### The transverse speed of sound and Young's modulus of crystals of space group Cmm2 from calculation

Listed below are the transverse speed of sound and Young's modulus of 10 crystals of space group Cmm2. All values were calculated with PET-OMat-S in UPET 0.3.1.

```json
[
  {"crystal": "Mg3Zn3Cd2Te8", "transverse speed of sound (km/s)": 1.794, "Young's modulus (GPa)": 40.4},
  {"crystal": "MgCd3Se2S2", "transverse speed of sound (km/s)": 1.934, "Young's modulus (GPa)": 44.9},
  {"crystal": "Mg3Zn3Cd2S8", "transverse speed of sound (km/s)": 2.583, "Young's modulus (GPa)": 60.8},
  {"crystal": "TaNbAlMo3", "transverse speed of sound (km/s)": 2.460, "Young's modulus (GPa)": 163.0},
  {"crystal": "ZrFe3Mo3Sn6", "transverse speed of sound (km/s)": 2.773, "Young's modulus (GPa)": 169.9},
  {"crystal": "Ta2NbWMo2", "transverse speed of sound (km/s)": 2.156, "Young's modulus (GPa)": 172.7},
  {"crystal": "ZrFe3Mo3Ge6", "transverse speed of sound (km/s)": 3.226, "Young's modulus (GPa)": 214.5},
  {"crystal": "ZrFe3Mo3Si6", "transverse speed of sound (km/s)": 3.833, "Young's modulus (GPa)": 237.6},
  {"crystal": "Hf2TiNbO8", "transverse speed of sound (km/s)": 3.666, "Young's modulus (GPa)": 249.7},
  {"crystal": "Hf2SiGeO8", "transverse speed of sound (km/s)": 4.002, "Young's modulus (GPa)": 304.8}
]
```

The transverse speed of sound ranges from 1.794 km/s for Mg3Zn3Cd2Te8 to 4.002 km/s for Hf2SiGeO8. As a tendency, a higher Young's modulus is found together with a higher transverse speed of sound. Against this tendency, Mg3Zn3Cd2S8 has a higher transverse speed of sound than Ta2NbWMo2 (2.583 km/s and 2.156 km/s) and still a lower Young's modulus (60.8 GPa and 172.7 GPa). The mean transverse speed of sound is 2.104 km/s for the 3 crystals that contain cadmium and 3.159 km/s for the others.